All values in the table were calculated with rVV10 using VASP 6.6.1. They cover the volume per atom and orbital moment of the most magnetic element of 6 crystals of space group P-3m1.

| crystal | volume per atom (Å³) | orbital moment of the most magnetic element (μB) |
|---|---|---|
| CrGa2S4 | 20.814 | -0.020 |
| VSnS4 | 20.862 | -0.016 |
| ZrVS4 | 20.504 | -0.015 |
| HfVS4 | 20.390 | -0.014 |
| TiVS4 | 18.672 | -0.011 |
| VCrTe4 | 26.733 | 0.006 |

No systematic dependence of the orbital moment of the most magnetic element on the volume per atom is apparent.